## Aluminium-doped crystals that contain oxygen: calculated maximum atomic spin moment and change in volume per atom

Collected here are the maximum atomic spin moment and change in volume per atom of 9 aluminium-doped crystals that contain oxygen. None of the values is taken from experiment, since each was obtained in an r2SCAN calculation with the unnamed plane-wave code.

```
crystal    crystal structure                      defect  max. spin moment of an atom (μB)  change in volume (%)
Si3GeO8                   C2  Al-doped, cell of 48 atoms                               0.2                 1.786
YScSi2O7                  C2  Al-doped, cell of 33 atoms                               0.5                 1.646
SiO2                  P3_221  Al-doped, cell of 54 atoms                               0.2                 1.307
ZrTiPb2O6               P4mm  Al-doped, cell of 30 atoms                               0.3                −0.061
LiNbO3                   R3c  Al-doped, cell of 40 atoms                               0.3                −0.393
TiNiO3                   R-3  Al-doped, cell of 40 atoms                               1.6                −0.753
ZrHfTi2O8                 Cm  Al-doped, cell of 36 atoms                               0.2                −0.897
MnNi3O4                 P2/m  Al-doped, cell of 32 atoms                               4.1                −1.142
Mg2HfGeO6                 R3  Al-doped, cell of 40 atoms                               0.1                −1.833
```

The change in volume per atom spans a range from −1.833 % for Al-doped Mg2HfGeO6 up to 1.786 % for Al-doped Si3GeO8. The values of change in volume per atom give no useful indication of the maximum atomic spin moment within this set of crystals. The mean change in volume per atom amounts to 1.580 % among the 3 crystals that contain silicon and to −0.847 % among the remaining ones.